A table of longitudinal speed of sound and volume per atom for crystals of space group Cm

Here we have 12 crystals of space group Cm. For each one the table gives the longitudinal speed of sound and volume per atom. These are calculated values, from PBEsol runs in the unnamed code.

```
crystal,longitudinal speed of sound (km/s),volume per atom (Å³)
Mg4BeCdTe6,3.671,31.3
Sc3GaP4,5.283,24.0
InCdAgSe3,3.540,27.6
Cu2HgSiSeS3,4.587,19.5
Ga4SbAsP2,5.105,22.6
Al2B4Sb2AsP3,6.977,16.9
HgCdTe2,2.957,34.3
NbVMn2O7,5.963,13.0
ZnCdTe2,3.463,30.9
Y2ScBN4,5.385,15.4
Si8Sn3C,6.298,21.0
NaLi2Sc3N3Cl3,6.096,14.7
```

A rough rule holds in this set. A higher longitudinal speed of sound tends to come with a smaller volume per atom. Treat it as a tendency only. Here is a case that breaks the rule. Al2B4Sb2AsP3 has a longitudinal speed of sound of 6.977 km/s, NbVMn2O7 one of 5.963 km/s. So the longitudinal speed of sound is higher for Al2B4Sb2AsP3. Its volume per atom is 16.9 Å³, though, and that is larger than 13.0 Å³ for NbVMn2O7. Si8Sn3C and Y2ScBN4 likewise go against the tendency. With 6.298 km/s, Si8Sn3C has a higher longitudinal speed of sound than Y2ScBN4, which has 5.385 km/s. But the volume per atom of Si8Sn3C is larger: 21.0 Å³, compared with 15.4 Å³ for Y2ScBN4. Start with the extremes. HgCdTe2 has the largest volume per atom in the table, at 34.3 Å³. NbVMn2O7 has the smallest, at 13.0 Å³.